Below are net spin moments per atom for 7 crystals of two elements, as obtained from calculations with WC in GPAW. All structures were first relaxed with PBEsol and then used as input. The mean atomic mass follows directly from the composition and is not a calculation result.

```
crystal  structure  mean atomic mass (u)  net moment per atom (μB)
MnO           R-3m                 35.47                       0.0
MnS2         Fd-3m                 39.69                       0.9
FeCo          Cmmm                 57.39                       2.1
GaFe2       P6/mmm                 60.47                       0.0
Co8Pt       I4/mmm                 74.06                       1.5
FeTe     NiAs type                 91.72                       0.0
FePb        P6/mmm                131.52                       1.1
```

Net spin moment per atom and mean atomic mass show no consistent connection in these data.